Calculated substitution energy and gap between filled and empty levels of point defects in crystals that contain titanium

Here we have calculated the substitution energy and gap between filled and empty levels for 6 point defects in crystals that contain titanium, using LDA as the method and the unnamed code as the program, and collected the results in a table.

| crystal | crystal structure | defect | substitution energy (eV) | gap between filled and empty levels (eV) |
|---|---|---|---|---|
| SrTiO3 | cubic perovskite | Sn-doped, cell of 40 atoms | 5.17 | 1.9 |
| ZrTiO4 | I-4m2 | Nb-doped, −1% biaxial strain in the (001) plane, cell of 30 atoms | 1.36 | 0.0 |
| BaTiO3 | Amm2 | Sr-doped, cell of 40 atoms | -0.12 | 2.0 |
| ZrTi2Pb3O9 | Cm | F-doped, cell of 30 atoms | -0.10 | 0.0 |
| Hf3Ti3N4O6 | Amm2 | P-doped, cell of 48 atoms | 6.58 | 0.1 |
| Ti2NbVO8 | Cm | Pb-doped, cell of 36 atoms | 5.81 | 0.0 |

Knowing the gap between filled and empty levels of a crystal in this table does not tell us much about its substitution energy, since the two show no clear relation here.